## Calculated maximum atomic spin moment and maximum gap near the Fermi level of point defects in crystals that contain nitrogen

Using HSE06@PBE in GPAW, the maximum atomic spin moment and maximum gap near the Fermi level were calculated for 19 point defects in crystals that contain nitrogen, and these values make up the table below. All calculations were done on structures that had previously been relaxed with PBE.

| crystal | crystal structure | defect | max. spin moment of an atom (μB) | max. gap near the Fermi level (eV) |
|---|---|---|---|---|
| GaInN2 | P-4m2 | In vacancy, cell of 31 atoms | 0.23 | 0.48 |
| AlGa3InN5 | Cm | Ga vacancy (site 3 of 3), cell of 29 atoms | 0.24 | 0.66 |
| GaN | zinc blende | Ga vacancy, cell of 31 atoms | 0.23 | 1.09 |
| Al2Ga3InN6 | P3m1 | N interstitial, cell of 37 atoms | 0.22 | 1.18 |
| AlGa5N6 | Cm | Ga vacancy (site 4 of 5), cell of 35 atoms | 0.23 | 1.31 |
| AlGa2N3 | P6_3mc | Ga vacancy (site 2 of 2), cell of 35 atoms | 0.27 | 1.39 |
| NaGe2N3 | Cmc2_1 | Si-doped, cell of 36 atoms | 0.23 | 1.72 |
| Si3N4 | P31c | Sb-doped, cell of 28 atoms | 0.20 | 1.96 |
| Ge3N4 | I-43d | 6.25% C | 0.24 | 2.17 |
| GaAlN2 | Pmc2_1 | Ga vacancy, cell of 31 atoms | 0.23 | 2.18 |
| Al2GaN3 | Cm | Ga vacancy (site 2 of 2), cell of 35 atoms | 0.23 | 2.21 |
| NaLiSi2Ge2N6 | Cm | 16.7% C | 0.23 | 2.23 |
| Zr3Si3N8 | R3 | B-doped, cell of 28 atoms | 0.20 | 2.25 |
| Si2GeN4 | Pm | 6.25% C | 0.23 | 2.36 |
| AlN | zinc blende | Al vacancy, cell of 31 atoms | 0.22 | 2.36 |
| SiGeN2O | Cm | 25% Bi | 0.19 | 2.56 |
| Al5GaN6 | R3 | N vacancy (site 4 of 4), cell of 47 atoms | 0.15 | 2.89 |
| Si2N2O | Cmc2_1 | Bi-doped, cell of 30 atoms | 0.18 | 3.13 |
| BN | – | 6.25% C, sheet | 0.19 | 3.57 |

Of all the crystals in the table, BN with 6.25% C has the largest maximum gap near the Fermi level at 3.57 eV, while the In vacancy in GaInN2 has the smallest maximum gap near the Fermi level at 0.48 eV. There is a tendency in the table for a larger maximum gap near the Fermi level to go together with a smaller maximum atomic spin moment, even if not every crystal fits it.

When Si2GeN4 with 6.25% C and Sb-doped Si3N4 are compared, the tendency is reversed: Si2GeN4 with 6.25% C has the larger maximum gap near the Fermi level, 2.36 eV against 1.96 eV, yet its maximum atomic spin moment is larger, 0.23 μB against 0.20 μB. Likewise, when the Ga vacancy in AlGa2N3 is compared with the In vacancy in GaInN2, the maximum gap near the Fermi level is larger for the Ga vacancy in AlGa2N3 (1.39 eV rather than 0.48 eV), and yet its maximum atomic spin moment is larger (0.27 μB rather than 0.23 μB). A mean maximum gap near the Fermi level of 0.77 eV is found for the 3 crystals that contain indium, against 2.21 eV for all the others.